Listed below are the effective hole mass and density of 14 crystals that contain gallium, as calculated using PBEsol and the VASP code.

```
crystal                    hole mass (mₑ)  density (g/cm³)
LuGaO3 (cubic perovskite)             0.8             9.04
Ga3Ru (P4_2/mnm)                      0.3             7.43
YAl2Ga5O12 (R3)                       3.1             5.70
Ga2CuAgTe2S2 (C2)                     0.1             5.54
AlGa3InAs4P (Cm)                      0.3             4.88
Ga2In2AsP3 (Pm)                       0.1             4.80
Ga2AsP (Pmn2_1)                       0.2             4.78
Li2GaInTe4 (I-4)                      0.4             4.76
AlGaB2O6 (R32)                        1.3             4.30
Al3Ga2InAs4P2 (P1)                    0.2             4.23
Al2GaAs3 (I-4m2)                      0.2             4.22
AlGa3TeSeS2 (P1)                      0.7             4.11
Al4Ga3InAs2P6 (Pm)                    0.2             3.70
ScAl2GaP4 (Pm)                        0.8             2.82
```

No clear relation between the effective hole mass and the density is apparent in these data. The mean density is 4.25 g/cm³ for the 8 crystals that contain aluminium and 6.06 g/cm³ for the rest of the set. Among the crystals considered, LuGaO3 has the highest density (9.04 g/cm³) and ScAl2GaP4 the lowest (2.82 g/cm³).